Minimum direct gap, electron affinity and ionisation energy for films that contain tin, as calculated

We list below the minimum direct gap, electron affinity and ionisation energy of 9 films that contain tin. None of these numbers is measured: all come from HSE06 calculations run in VASP 6.6.1. Before these calculations, the structures were relaxed with a different method, PBEsol.

```
crystal          crystal structure                     film  minimum direct gap (eV)  electron affinity (eV)  ionisation energy (eV)
SnF2(101)                 P4_12_12                    8.6 Å                    4.695                     2.1                   6.467
NaSnN(11-20)                P6_3mc                   10.0 Å                    1.318                     2.6                   3.879
PbSnS2(100)                   C2/m                    8.2 Å                    1.568                     3.4                   4.821
Ge3Sn(10-10)                 P-3m1          7.2 Å, H-capped                    1.328                     3.5                   4.811
SnPb2Se3(11-20)              P-3m1                    8.5 Å                    1.388                     3.5                   4.768
SiGeSn(100)                   C2/m         12.4 Å, H-capped                    1.380                     3.6                   4.755
MgSnCS(11-20)                  R3m                    3.8 Å                    1.844                     4.0                   5.679
Si3SnC4(11-20)                P3m1                    6.4 Å                    1.700                     4.0                   5.710
MgCdSnO4(010)                    –  10 Å, Mg at the surface                    2.834                     4.8                   7.641
```

The minimum direct gap ranges from 1.318 eV for NaSnN(11-20) up to 4.695 eV for SnF2(101). As a rule of thumb, a larger minimum direct gap goes with a higher ionisation energy in this table, with some exceptions. One exception: SnF2(101) has a larger minimum direct gap than MgCdSnO4(010) (4.695 eV against 2.834 eV), while its ionisation energy is lower (6.467 eV against 7.641 eV).